Net spin moment per atom and formation energy computed for a set of crystals of space group Immm

The table lists the net spin moment per atom and formation energy of 11 crystals of space group Immm, calculated with PBE+U in VASP.

| crystal | net moment per atom (μB) | formation energy (eV/atom) |
|---|---|---|
| K2CrAuF8 | 0.25 | -2.44 |
| SrCa2Co2O5 | 0.00 | -2.38 |
| MnZn2O3 | 0.00 | -1.74 |
| Cr2In6SnO8 | 0.47 | -1.44 |
| Gd3Pd4Si4 | 1.98 | -0.90 |
| Gd3Al8Rh3 | 1.56 | -0.69 |
| Gd3Zn8Rh3 | 1.56 | -0.46 |
| Gd3Fe4Ge4 | 1.21 | -0.44 |
| EuCoGe2 | 1.74 | -0.38 |
| Gd6GaNi2 | 4.97 | -0.29 |
| Eu3RhB4 | 2.70 | -0.07 |

The calculated formation energy was highest for Eu3RhB4 (-0.07 eV/atom) and lowest for K2CrAuF8 (-2.44 eV/atom). A larger net spin moment per atom generally went together with a higher formation energy. Gd3Pd4Si4 was an exception when compared with Gd3Fe4Ge4. Its net spin moment per atom was larger, 1.98 μB against 1.21 μB, and yet its formation energy was lower, -0.90 eV/atom against -0.44 eV/atom.